**Calculated maximum atomic orbital moment, band gap and net spin moment per atom for crystals of three elements**

Below are 14 crystals of three elements. For each one, the table gives maximum atomic orbital moment, band gap and net spin moment per atom. The values come from PBEsol+SOC calculations in VASP. These calculations start from structures relaxed with HSE06.

| crystal | structure | max. orbital moment of an atom (μB) | band gap (eV) | net moment per atom (μB) |
|---|---|---|---|---|
| MgVO3 | Cmcm | 0.013 | 0.9 | 0.200 |
| BiFeO3 | R3c | 0.026 | 0.8 | 0.000 |
| VSnO4 | Cmmm | 0.031 | 0.0 | 0.167 |
| Mg4VO5 | I4/m | 0.031 | 0.4 | 0.300 |
| SrCrO2 | P4/mmm | 0.033 | 0.0 | 0.000 |
| CuWO4 | P2/c | 0.048 | 0.0 | 0.161 |
| CaReF6 | R-3m | 0.109 | 1.2 | 0.362 |
| SrReF6 | R-3m | 0.112 | 1.2 | 0.362 |
| BaReF6 | R-3m | 0.120 | 1.3 | 0.361 |
| RePbF6 | R-3m | 0.125 | 0.9 | 0.360 |
| ZrNiO3 | R-3 | 0.158 | 1.0 | 0.399 |
| ZrCoO3 | R-3 | 0.162 | 0.0 | 0.599 |
| CoSnO3 | R-3 | 0.168 | 0.0 | 0.599 |
| Sr3NiO4 | Pm-3m | 0.284 | 0.0 | 0.248 |

Sort the crystals by net spin moment per atom. The maximum atomic orbital moment then mostly rises along the list. So a larger net spin moment per atom tends to go with a larger maximum atomic orbital moment. CaReF6 and Sr3NiO4 are one exception. The net spin moment per atom of CaReF6 is larger (0.362 μB against 0.248 μB). But its maximum atomic orbital moment is smaller (0.109 μB against 0.284 μB).